For 9 point defects in crystals that contain scandium, we calculated the outward shift of the neighbours and gap between filled and empty levels with r2SCAN, using VASP. The results are collected in the table below.

```json
[
  {"crystal": "ScInO3", "crystal structure": "R-3", "defect": "Sc vacancy, cell of 39 atoms", "mean outward shift of neighbours (Å)": 0.22, "gap between filled and empty levels (eV)": 0.4},
  {"crystal": "Y2Sc3InN6", "crystal structure": "C2/m", "defect": "Sc vacancy (site 1 of 2), cell of 23 atoms", "mean outward shift of neighbours (Å)": 0.16, "gap between filled and empty levels (eV)": 0.0},
  {"crystal": "YScAlInN4", "crystal structure": "P2/m", "defect": "Y-on-Sc antisite, cell of 32 atoms", "mean outward shift of neighbours (Å)": 0.07, "gap between filled and empty levels (eV)": 1.9},
  {"crystal": "Y2ScAlN4", "crystal structure": "R3m", "defect": "N vacancy (next to 6 Y), cell of 31 atoms", "mean outward shift of neighbours (Å)": 0.05, "gap between filled and empty levels (eV)": 0.0},
  {"crystal": "Sc4InN5", "crystal structure": "R-3m", "defect": "N vacancy (site 2 of 3), cell of 29 atoms", "mean outward shift of neighbours (Å)": 0.05, "gap between filled and empty levels (eV)": 0.0},
  {"crystal": "YSc2InN4", "crystal structure": "P2/m", "defect": "N vacancy (next to 2 In, 3 Sc and 1 Y), cell of 31 atoms", "mean outward shift of neighbours (Å)": 0.04, "gap between filled and empty levels (eV)": 0.0},
  {"crystal": "ScAl2GaSe6", "crystal structure": "R3", "defect": "Ga-on-Al antisite (site 1 of 2), cell of 40 atoms", "mean outward shift of neighbours (Å)": 0.03, "gap between filled and empty levels (eV)": 1.0},
  {"crystal": "LuScNi2Sb2", "crystal structure": "R3m", "defect": "Sc-on-Lu antisite, cell of 24 atoms", "mean outward shift of neighbours (Å)": -0.04, "gap between filled and empty levels (eV)": 0.3},
  {"crystal": "ScInN2", "crystal structure": "P2/m", "defect": "Sc-on-In antisite (site 2 of 2), cell of 24 atoms", "mean outward shift of neighbours (Å)": -0.04, "gap between filled and empty levels (eV)": 1.7}
]
```

For these crystals, knowing the gap between filled and empty levels tells you little about the outward shift of the neighbours.